**Calculated density and volume per atom of crystals of space group P-43m that contain nitrogen**

We compute the density and volume per atom of 15 crystals of space group P-43m that contain nitrogen with PBE, using VASP, and collect the results in the table below. We obtain the mean atomic mass from the chemical formula, not from the calculations. Volumes from PBE tend to be slightly larger than measured ones, which makes the densities slightly too low.

| crystal | density (g/cm³) | volume per atom (Å³) | mean atomic mass (u) |
|---|---|---|---|
| Si7N | 2.5 | 17.5 | 26 |
| Zr3AlN4 | 5.2 | 14.2 | 45 |
| Ga3N4 | 4.6 | 13.6 | 38 |
| Si4N3 | 3.6 | 10.3 | 22 |
| Ga4PN3 | 5.3 | 13.8 | 44 |
| MgSi4N | 2.1 | 19.5 | 25 |
| Al4N3 | 3.0 | 12.0 | 21 |
| Al4AsN3 | 3.5 | 13.3 | 28 |
| W3N4 | 10.7 | 13.5 | 87 |
| Si5N3 | 3.1 | 12.2 | 23 |
| Ta4N | 14.3 | 17.1 | 148 |
| Ta3N4 | 9.6 | 14.8 | 86 |
| CrAl3N4 | 3.6 | 10.9 | 24 |
| LiGe4N3 | 5.6 | 12.6 | 42 |
| Ga4P3N | 4.4 | 18.3 | 48 |

The density and the mean atomic mass follow a common trend: where the density is higher, the mean atomic mass is usually higher too. The trend does not hold for Si4N3 and Si7N. Although the density of Si4N3 is higher (3.6 g/cm³ against 2.5 g/cm³), its mean atomic mass is lower (22 u against 26 u).

Although the atoms of Si7N are heavier, Si7N is the less dense of the two because they take up more room: its volume per atom is 17.5 Å³, against 10.3 Å³ for Si4N3. Density is the mean atomic mass divided by the volume per atom. The highest density belongs to Ta4N (14.3 g/cm³) and the lowest density to MgSi4N (2.1 g/cm³).